The change in volume per atom and density of states near the Fermi level of point defects in crystals that contain silicon

This section collects the change in volume per atom and density of states near the Fermi level of 15 point defects in crystals that contain silicon. Every value was obtained from PBEsol calculations carried out in VASP 6.6.1.

| crystal | crystal structure | defect | change in volume (%) | DOS within 0.4 eV of the Fermi level (states/eV per atom) |
|---|---|---|---|---|
| Si5Sn3 | P3m1 | Ga-doped, cell of 32 atoms | 0.3 | 0.19 |
| CaIn2Si2 | P4mm | 8.33% Pb | 1.3 | 0.23 |
| CoNi3Si8 | Pmmm | As-doped, cell of 24 atoms | 2.0 | 0.23 |
| Co2NiSi6 | P-3m1 | 25% Al | 6.4 | 0.25 |
| TaNbSi4 | P2 | 8.33% Al | 1.0 | 0.29 |
| TiTaSi4 | F222 | As-doped, cell of 36 atoms | 0.5 | 0.29 |
| Ta2Si3C5 | R3m | 11.1% Ga | 1.1 | 0.30 |
| Pd2Si | P-62m | 16.7% Al | 0.8 | 0.30 |
| Pd2SiGe | Pmc2_1 | 25% Bi | 5.3 | 0.32 |
| WSiC2 | P3m1 | 16.7% B | -2.8 | 0.34 |
| WSi2 | I4/mmm | 10% Ni, −3.6% biaxial strain in the (001) plane | 1.5 | 0.36 |
| MnCo2Si | Heusler | Pt-doped, cell of 32 atoms | 2.3 | 0.39 |
| CaSi | Cmcm | 6.25% Ga | 0.7 | 0.41 |
| NiCuSi | half-Heusler | Zn-doped, cell of 24 atoms | 0.6 | 0.46 |
| Zr2Si | I4/mcm | 6.25% Ta | -1.3 | 0.53 |

Comparing the density of states near the Fermi level with the change in volume per atom across the table reveals no clear trend. Of the crystals listed, Zr2Si with 6.25% Ta has the highest density of states near the Fermi level (0.53 states/eV per atom), while the lowest density of states near the Fermi level belongs to Ga-doped Si5Sn3 (0.19 states/eV per atom).